**Shear modulus, Poisson's ratio, maximum zone-centre phonon frequency without LO shift and minimum optical phonon frequency of crystals of three elements**

The table below lists the shear modulus, Poisson's ratio, maximum zone-centre phonon frequency without LO shift and minimum optical phonon frequency of 11 crystals of three elements, which I calculated with MEAM in LAMMPS.

\begin{tabular}{lrrrr}
\hline
crystal & shear modulus (GPa) & Poisson's ratio & max. phonon at Γ, no LO shift (cm⁻¹) & min. optical phonon at Γ (cm⁻¹) \\
\hline
MnFeNi2 (C2/m) & 65.17 & 0.3338 & 260.97 & 134.65 \\
Fe2CoNi2 (R-3m) & 69.69 & 0.3389 & 277.97 & 79.08 \\
Fe2CoNi (P4/mmm) & 57.41 & 0.3668 & 282.45 & 197.12 \\
Fe8Co7Ni (P4/mmm) & 76.41 & 0.3377 & 286.05 & 61.40 \\
Fe3Co2Ni (P-3m1) & 64.72 & 0.3554 & 295.28 & 149.94 \\
Mn2Co3Ni3 (P-4m2) & 72.18 & 0.3253 & 296.06 & 139.83 \\
FeCoNi2 (P4mm) & 74.17 & 0.3287 & 303.77 & 116.45 \\
Fe3CoNi8 (C2/m) & 93.05 & 0.2898 & 307.40 & 128.54 \\
MnCoNi6 (C2/m) & 81.41 & 0.3111 & 309.45 & 143.03 \\
FeCoNi2 (Cmmm) & 82.65 & 0.3149 & 309.51 & 123.38 \\
Mn2CoNi5 (Pmmm) & 73.00 & 0.3201 & 310.02 & 142.33 \\
\hline
\end{tabular}

The lowest maximum zone-centre phonon frequency without LO shift belonged to MnFeNi2 (260.97 cm⁻¹) and the highest maximum zone-centre phonon frequency without LO shift to Mn2CoNi5 (310.02 cm⁻¹). The maximum zone-centre phonon frequency without LO shift and the Poisson's ratio tended to move in opposite directions: where the maximum zone-centre phonon frequency without LO shift was higher, the Poisson's ratio was mostly lower.

One exception was Fe3Co2Ni: its maximum zone-centre phonon frequency without LO shift was higher than that of MnFeNi2 (295.28 cm⁻¹ against 260.97 cm⁻¹), yet its Poisson's ratio was higher (0.3554 against 0.3338). The comparison of Mn2CoNi5 with Fe3CoNi8 was one more case that did not follow the trend. The maximum zone-centre phonon frequency without LO shift was higher for Mn2CoNi5, at 310.02 cm⁻¹ compared with 307.40 cm⁻¹ for Fe3CoNi8, yet the Poisson's ratio of Mn2CoNi5 was higher, at 0.3201 compared with 0.2898.